We calculated the effective hole mass and effective electron mass of 7 crystals that contain germanium. The method was vdW-DF, and the program was SIESTA. The results fill the table below. Before these calculations, the structures had been relaxed with PBEsol.

```
crystal	hole mass (mₑ)	electron mass (mₑ)
MgGe2SnN4 (Cm)	0.86	0.59
Zn2SiGeN4 (Pc)	1.09	0.28
Si3Ge3SnC (Cm)	0.20	0.27
ZrHf2Ge2O10 (R3m)	1.60	0.78
Mg2SiGeN4 (Pc)	1.71	0.31
SiGeSn2N4 (Cm)	0.62	0.29
MgCdGe2P4 (I-4)	0.27	0.15
```

The effective hole mass ranges from 0.20 mₑ for Si3Ge3SnC up to 1.71 mₑ for Mg2SiGeN4. In most cases, the crystal with the larger effective electron mass also has the larger effective hole mass. MgGe2SnN4 and Zn2SiGeN4 go against the trend. The effective electron mass is 0.59 mₑ for MgGe2SnN4 and 0.28 mₑ for Zn2SiGeN4. But the effective hole mass is 0.86 mₑ for MgGe2SnN4 and 1.09 mₑ for Zn2SiGeN4, so it is smaller for MgGe2SnN4.